Using the unnamed code at the r2SCAN level, the maximum atomic spin moment, maximum gap near the Fermi level and distance to the site's neighbours were worked out for 7 point defects in crystals that contain silicon, as the table shows.

```
crystal    crystal structure                      defect  max. spin moment of an atom (μB)  max. gap near the Fermi level (eV)  mean distance to neighbours (Å)
ZnCu2SiS4             Pmn2_1  Sb-doped, cell of 32 atoms                             0.161                                1.11                           2.5152
ZnCdSi2P4                I-4  Au-doped, cell of 40 atoms                             0.146                                1.22                           2.4266
MgSiO3                  Cmcm                    8.33% Bi                             0.181                                2.86                           2.1397
Si3N4                   P31c  Mg-doped, cell of 28 atoms                             0.460                                4.65                           1.9697
Ni2SiO4               spinel  Nb-doped, cell of 28 atoms                             1.651                                2.02                           1.8884
CaSiO3      cubic perovskite   H-doped, cell of 40 atoms                             0.121                                3.53                           1.8404
Bi2SiO5               Cmc2_1  Ga-doped, cell of 32 atoms                             0.185                                2.96                           1.8331
```

No crystal in the table exceeded the distance to the site's neighbours of Sb-doped ZnCu2SiS4, which came to 2.5152 Å, and none fell below the 1.8331 Å of Ga-doped Bi2SiO5. The maximum gap near the Fermi level and the distance to the site's neighbours tended to move in opposite directions in this table. The tendency did not hold for Mg-doped Si3N4 and Ga-doped Bi2SiO5. Although Mg-doped Si3N4 had the larger maximum gap near the Fermi level, 4.65 eV against 2.96 eV, its distance to the site's neighbours was larger (1.9697 Å against 1.8331 Å). Averaged over the 4 crystals that contain oxygen, the distance to the site's neighbours came to 1.9254 Å. For the others it was 2.3038 Å.